Table of mean nearest-neighbour distance, density of states near the Fermi level and surface energy for films with (100) faces

Each of the 9 films with (100) faces in this table has its mean nearest-neighbour distance, density of states near the Fermi level and surface energy given, calculated with PBEsol in VASP.

| crystal | crystal structure | film | mean nearest-neighbour distance (Å) | DOS within 0.2 eV of the Fermi level (states/eV per atom) | surface energy (J/m²) |
|---|---|---|---|---|---|
| RhIr3(100) | I4/mmm | 7.6 Å | 2.628 | 1.57 | 3.261 |
| Ta3Ga2(100) | P4/mbm | 10.2 Å | 2.584 | 0.66 | 2.955 |
| Ni2SiGe(100) | Pmn2_1 | 10.1 Å | 2.278 | 0.38 | 1.899 |
| Pd2Pt3(100) | C2/m | 8.0 Å | 2.670 | 1.73 | 1.887 |
| NiPd(100) | C2/m | 4.3 Å | 2.484 | 1.72 | 1.843 |
| Ni6SiSe2(100) | I4mm | 7.1 Å | 2.296 | 0.88 | 1.445 |
| CoSb2O6(100) | P4_2/mnm | 9.3 Å | 1.969 | 0.25 | 1.269 |
| GaNi2Sb(100) | Pmn2_1 | 3.7 Å | 2.394 | 0.71 | 1.228 |
| LaYSi(100) | I4/mmm | 6.7 Å | 3.003 | 1.47 | 1.079 |

The density of states near the Fermi level ranges from 0.25 states/eV per atom for CoSb2O6(100) up to 1.73 states/eV per atom for Pd2Pt3(100). Crystals with a higher density of states near the Fermi level mostly have a larger mean nearest-neighbour distance too. LaYSi(100) and NiPd(100) are one counterexample. The density of states near the Fermi level of NiPd(100) (1.72 states/eV per atom) is higher than that of LaYSi(100) (1.47 states/eV per atom), but the mean nearest-neighbour distance of NiPd(100) (2.484 Å) is smaller than that of LaYSi(100) (3.003 Å).